## The maximum atomic spin moments of crystals that contain bromine

The following data cover 10 crystals that contain bromine. Their maximum atomic spin moments were calculated with LDA, using GPAW 26.7.0. Before these calculations, the crystal structures were relaxed with rev-vdW-DF2. The mean atomic mass requires no calculation, being determined by the formula.

| crystal | structure | max. spin moment of an atom (μB) | mean atomic mass (u) |
|---|---|---|---|
| CoBr2 | CdI2 type | 2.34 | 73 |
| FeBr2 | CdI2 type | 3.34 | 72 |
| MnIrBr6 | C2/c | 3.66 | 91 |
| NiBr2 | CdI2 type | 1.34 | 73 |
| MnZnPBr | R3m | 4.06 | 58 |
| CrGaS2Br2 | Pmm2 | 2.67 | 58 |
| CrBr2 | P-1 | 3.36 | 71 |
| CuBr2 | CdI2 type | 0.40 | 74 |
| TiMnIr2Br12 | C2 | 4.13 | 90 |
| Cr4S3Br4O | Pmm2 | 2.84 | 53 |

The maximum atomic spin moment ranges from 0.40 μB for CuBr2 to 4.13 μB for TiMnIr2Br12. In this table the maximum atomic spin moment and the mean atomic mass show no clear relation.